## Point defects in crystals that contain platinum: density of states near the Fermi level and maximum atomic spin moment

Using VASP, the density of states near the Fermi level and maximum atomic spin moment were calculated at the PBE level for 11 point defects in crystals that contain platinum, and the values are summarised in the following table.

| crystal | crystal structure | defect | DOS within 0.4 eV of the Fermi level (states/eV per atom) | max. spin moment of an atom (μB) |
|---|---|---|---|---|
| Co3Ni2Pt3 | R3m | 8.33% Cu | 1.24 | 1.93 |
| Fe3Co2Pt | P2/m | 25% Ni | 0.86 | 2.83 |
| Al4Cu2PtRu | Cmm2 | 6.25% Fe | 0.20 | 2.82 |
| FeCo6Pt7 | P4/mmm | 7.14% Pb | 1.16 | 2.96 |
| Mn3Co3Pt2 | P4mm | 12.5% Au | 1.07 | 3.54 |
| CoNiPdPt | Pmmm | 25% Al | 1.31 | 1.94 |
| Al2CoPt | P4/mmm | Ag-doped, cell of 32 atoms | 0.38 | 0.82 |
| PtRu11 | Pmm2 | 9.09% Fe | 0.95 | 2.27 |
| Al3CoNiPt | C2/m | Pd-doped, cell of 24 atoms | 0.52 | 0.56 |
| TiAl2CoPt2 | Amm2 | Nb-doped, cell of 36 atoms | 0.69 | 0.50 |
| FeHgPt2 | P4/mmm | Hg vacancy, cell of 31 atoms | 0.66 | 3.13 |

At 3.54 μB, the maximum atomic spin moment of Mn3Co3Pt2 with 12.5% Au is the largest in the set. The smallest value, 0.50 μB, belongs to Nb-doped TiAl2CoPt2. No clear relationship between the density of states near the Fermi level and the maximum atomic spin moment is apparent in this table. The 4 crystals that contain aluminium have a mean maximum atomic spin moment of 1.18 μB, compared with 2.66 μB for the remainder.